### Record of density and lattice parameter a for crystals of the CsCl type

Below: density and lattice parameter a for 16 crystals of the CsCl type, as calculated with optB88-vdW in SIESTA.

| crystal | density (g/cm³) | a (Å) |
|---|---|---|
| MnPd | 8.9 | 3.1166 |
| OsSi | 13.7 | 2.9815 |
| InBr | 5.1 | 3.9922 |
| TiPd | 8.1 | 3.1677 |
| CdCu | 9.0 | 3.1883 |
| AgRu | 11.0 | 3.1618 |
| TlBr | 7.3 | 4.0091 |
| FeSi | 6.5 | 2.7766 |
| TiNi | 6.5 | 3.0006 |
| VW | 13.3 | 3.0844 |
| TiPt | 12.6 | 3.1777 |
| AlIr | 13.1 | 3.0301 |
| WMo | 14.5 | 3.1775 |
| GaCo | 8.8 | 2.8915 |
| BeNi | 6.4 | 2.5933 |
| LuMg | 6.6 | 3.6852 |

- Comparing the lattice parameter a with the density gave no clear pattern for this set.
- The lattice parameter a increased steadily down the group: TiNi 3.0006 Å, TiPd 3.1677 Å, TiPt 3.1777 Å.
- The lattice parameter a was largest for TlBr (4.0091 Å) and smallest for BeNi (2.5933 Å).
- Although the lattice parameter a was almost equal for MnPd and VW (3.1166 Å, 3.0844 Å), the density was 8.9 g/cm³ for MnPd and 13.3 g/cm³ for VW.